## Table of minimum optical phonon frequency, volume per atom, maximum zone-centre phonon frequency without LO shift and Young's modulus for crystals that contain cobalt

The table below lists the minimum optical phonon frequency, volume per atom, maximum zone-centre phonon frequency without LO shift and Young's modulus of 9 crystals that contain cobalt, all calculated with PET-OMat-S in UPET 0.3.1.

| crystal | min. optical phonon at Γ (cm⁻¹) | volume per atom (Å³) | max. phonon at Γ, no LO shift (cm⁻¹) | Young's modulus (GPa) |
|---|---|---|---|---|
| Fe3Co2 (C2/m) | 198 | 11.47 | 292.5 | 228.1 |
| FeCo9 (Amm2) | 85 | 10.76 | 270.6 | 209.5 |
| AlCo2Pt (Pmmm) | 120 | 12.77 | 310.7 | 192.4 |
| MnCoNiPt (Pmm2) | 110 | 12.68 | 232.2 | 187.5 |
| CoAgAu4Sn6 (P3m1) | 28 | 22.60 | 218.9 | 54.6 |
| Al3Co2 (R-3m) | 86 | 13.12 | 362.1 | 149.3 |
| CoNiRu (I4mm) | 165 | 11.78 | 252.7 | 279.2 |
| TaNb2Co3 (Cm) | 65 | 14.42 | 257.0 | 94.7 |
| Co3Pd2 (R-3m) | 65 | 12.88 | 277.5 | 208.6 |

CoNiRu has the highest Young's modulus in the table at 279.2 GPa, and CoAgAu4Sn6 the lowest at 54.6 GPa. Volume per atom and Young's modulus tend to move in opposite directions here. The crystals with a larger volume per atom mostly show a lower Young's modulus. CoNiRu and FeCo9 go against this. CoNiRu has the larger volume per atom of the two (11.78 Å³ against 10.76 Å³), yet its Young's modulus is higher: 279.2 GPa against 209.5 GPa.